This table lists the band gaps of 10 crystals of three elements, which I calculated with RPBE in Quantum ESPRESSO 7.5. The structures used here had already been relaxed with LDA. The mean atomic mass is not a result of the calculations. It follows directly from each formula.

| crystal | structure | band gap (eV) | mean atomic mass (u) |
|---|---|---|---|
| FeNi3Pt4 | P-4m2 | 0.0 | 126.53 |
| HfTiC2 | P-6m2 | 0.0 | 62.59 |
| AlNi2Bi | Pmn2_1 | 0.0 | 88.34 |
| TiSiGe | C2/c | 0.0 | 49.53 |
| InCoCu | P3m1 | 0.0 | 79.10 |
| Al2SbAs | R3m | 0.6 | 62.66 |
| Al2AsP | R3m | 1.4 | 39.96 |
| ScInN2 | C2/m | 1.6 | 46.95 |
| MgSiO3 | Pbcn | 5.2 | 20.08 |
| MgSiO3 | Pnma | 6.3 | 20.08 |

The band gap and the mean atomic mass tend to run against each other: where the band gap is larger, the mean atomic mass is mostly lower. Compare Al2SbAs with TiSiGe. With 0.6 eV against 0.0 eV, Al2SbAs has a larger band gap, yet its mean atomic mass of 62.66 u is higher than the 49.53 u of TiSiGe. I split the table into the 3 crystals that contain silicon and the others. The mean band gap is 3.8 eV for the first group and 0.5 eV for the second. Band gaps calculated with RPBE are usually smaller than measured ones.